For 15 crystals of two elements, formation energy and density as calculated with optB88-vdW using SIESTA 5.4.2.

```json
[
  {"crystal": "Si3C", "structure": "Fmm2", "formation energy (eV/atom)": 0.25, "density (g/cm³)": 2.486},
  {"crystal": "CaO", "structure": "rock salt", "formation energy (eV/atom)": -3.45, "density (g/cm³)": 3.332},
  {"crystal": "BN", "structure": "rock salt", "formation energy (eV/atom)": 0.17, "density (g/cm³)": 3.752},
  {"crystal": "HfCl4", "structure": "P2/c", "formation energy (eV/atom)": -2.22, "density (g/cm³)": 3.991},
  {"crystal": "BAs", "structure": "zinc blende", "formation energy (eV/atom)": -0.03, "density (g/cm³)": 4.950},
  {"crystal": "Sb2O3", "structure": "Pmmn", "formation energy (eV/atom)": -1.27, "density (g/cm³)": 5.782},
  {"crystal": "TiGe2", "structure": "Fddd", "formation energy (eV/atom)": -0.35, "density (g/cm³)": 6.446},
  {"crystal": "LaAg", "structure": "CsCl type", "formation energy (eV/atom)": -0.28, "density (g/cm³)": 7.494},
  {"crystal": "PbO", "structure": "zinc blende", "formation energy (eV/atom)": -1.08, "density (g/cm³)": 8.053},
  {"crystal": "NiGe", "structure": "CsCl type", "formation energy (eV/atom)": 0.06, "density (g/cm³)": 8.178},
  {"crystal": "MnFe3", "structure": "Cmmm", "formation energy (eV/atom)": 0.04, "density (g/cm³)": 8.210},
  {"crystal": "InAg2", "structure": "P6_3/mmc", "formation energy (eV/atom)": 0.02, "density (g/cm³)": 9.220},
  {"crystal": "NiMo3", "structure": "Cu3Au type", "formation energy (eV/atom)": 0.10, "density (g/cm³)": 9.903},
  {"crystal": "HfO2", "structure": "Pca2_1", "formation energy (eV/atom)": -3.95, "density (g/cm³)": 10.329},
  {"crystal": "NaPt2", "structure": "cubic Laves", "formation energy (eV/atom)": -0.42, "density (g/cm³)": 12.606}
]
```

Si3C tops the table in formation energy with 0.25 eV/atom, and HfO2 comes last with -3.95 eV/atom. No clear link between formation energy and density appears here. For the 4 crystals that contain oxygen, the mean formation energy is -2.44 eV/atom, compared with -0.24 eV/atom for the rest.